For each of 8 point defects in crystals that contain gallium, the change in volume per atom and distance to the site's neighbours were calculated using SevenNet-l3i5 as implemented in SevenNet 0.13.0, and the results are collected in the following table.

| crystal | crystal structure | defect | change in volume (%) | mean distance to neighbours (Å) |
|---|---|---|---|---|
| GaInO3 | P6_3/mmc | Al-doped, cell of 40 atoms | -2.4 | 2.007 |
| Ga2TeS2 | I4_1md | 25% As | -1.0 | 2.415 |
| AlGa3Sb4 | P3m1 | 6.25% Sn | -0.2 | 2.694 |
| Al2Ga4As5P | P3m1 | Zn-doped, cell of 36 atoms | 0.0 | 2.473 |
| Ga2Se3 | Cc | Ge-doped, cell of 30 atoms | 0.6 | 2.466 |
| GaAs | zinc blende | 3.7% Sb | 1.1 | 2.668 |
| GaIn2As3 | P3m1 | 5.56% Te | 1.6 | 2.886 |
| AlGaSbAs | Pm | 25% Sn | 3.0 | 2.798 |

GaIn2As3 with 5.56% Te shows the largest distance to the site's neighbours of all entries, 2.886 Å. At the other end of the range lies Al-doped GaInO3, with 2.007 Å. Crystals with a larger change in volume per atom generally also have a larger distance to the site's neighbours, although the trend is not without exceptions.

Ge-doped Ga2Se3 and AlGa3Sb4 with 6.25% Sn provide a counterexample. The change in volume per atom of Ge-doped Ga2Se3 is larger (0.6 % against -0.2 %), but the distance to the site's neighbours of Ge-doped Ga2Se3 is smaller (2.466 Å against 2.694 Å). Averaged over the 4 crystals that contain arsenic, the distance to the site's neighbours is 2.706 Å. For the other crystals the average is 2.396 Å.